The calculated density and mean nearest-neighbour distance of a set of crystals of space group I4/mmm that contain silicon

Using PBEsol in GPAW, we calculated the density and mean nearest-neighbour distance of 9 crystals of space group I4/mmm that contain silicon, and the results are collected in the table below. Unlike the other columns, the mean atomic mass was not calculated but simply read off the chemical formula.

| crystal | density (g/cm³) | mean nearest-neighbour distance (Å) | mean atomic mass (u) |
|---|---|---|---|
| Co3NiSi8 | 5.0 | 2.3059 | 38.35 |
| CoSi2 | 5.4 | 2.3258 | 38.37 |
| ZrFe2Si2 | 6.4 | 2.3654 | 51.82 |
| CaRh2Si2 | 6.1 | 2.5293 | 60.41 |
| LaCo2Si2 | 6.6 | 2.4425 | 62.59 |
| SrAg2Si2 | 6.1 | 2.6330 | 71.91 |
| LaRh2Si2 | 7.7 | 2.5624 | 80.18 |
| CeAg2Si2 | 7.4 | 2.5809 | 82.41 |
| LaIr2Si2 | 11.1 | 2.5654 | 115.90 |

On the whole, crystals with a larger mean nearest-neighbour distance also have a higher mean atomic mass, though the rule is not strict. One pair that breaks the pattern is SrAg2Si2 and LaIr2Si2. Although SrAg2Si2 has a larger mean nearest-neighbour distance (2.6330 Å, compared with 2.5654 Å for LaIr2Si2), its mean atomic mass is lower (71.91 u, compared with 115.90 u).